Calculated surface energy, density of states near the Fermi level and mean nearest-neighbour distance of films that contain ruthenium

The table below lists the surface energy, density of states near the Fermi level and mean nearest-neighbour distance of 13 films that contain ruthenium, calculated with r2SCAN in the unnamed plane-wave code.

| crystal | crystal structure | film | surface energy (J/m²) | DOS within 0.2 eV of the Fermi level (states/eV per atom) | mean nearest-neighbour distance (Å) |
|---|---|---|---|---|---|
| Ti4AlRu5(101) | P4/mmm | 11.9 Å | 3.11 | 0.4 | 2.519 |
| Ti5Ru4W(101) | P4/mmm | 9.0 Å | 3.04 | 0.6 | 2.548 |
| PtRu2(010) | Immm | 5.7 Å | 3.03 | 1.3 | 2.621 |
| RuB2(100) | Pmmn | 8.5 Å | 2.69 | 0.3 | 1.884 |
| TiAlRu2(110) | P4/mmm | 6.4 Å | 2.64 | 0.8 | 2.561 |
| Al3CoRhRu(010) | Amm2 | 10.3 Å | 2.46 | 0.4 | 2.501 |
| RuO2(001) | rutile | 10.8 Å | 2.00 | 0.4 | 1.898 |
| NiRuGe2(001) | P2_1 | 14.2 Å | 1.98 | 0.5 | 2.388 |
| Al5Ni2PtRu2(110) | P4/mmm | 8.5 Å | 1.83 | 0.4 | 2.482 |
| Al2CuRu(110) | P4/mmm | 6.4 Å | 1.80 | 0.4 | 2.553 |
| Al4CuRu(100) | I422 | 8.9 Å | 1.77 | 0.5 | 2.506 |
| RuSi(110) | CsCl type | 10.2 Å | 1.70 | 0.3 | 2.473 |
| CaRu4Sn6(001) | I-42m | 9.8 Å | 1.47 | 0.7 | 2.669 |

The mean nearest-neighbour distance and the density of states near the Fermi level tend to increase together: crystals with a larger mean nearest-neighbour distance mostly show a higher density of states near the Fermi level. The tendency does not hold for Ti4AlRu5(101) and NiRuGe2(001). The mean nearest-neighbour distance is 2.519 Å for Ti4AlRu5(101) and 2.388 Å for NiRuGe2(001), but the density of states near the Fermi level of Ti4AlRu5(101), 0.4 states/eV per atom, is lower than the 0.5 states/eV per atom of NiRuGe2(001). Among these crystals, the mean nearest-neighbour distance is largest for CaRu4Sn6(001) (2.669 Å) and smallest for RuB2(100) (1.884 Å).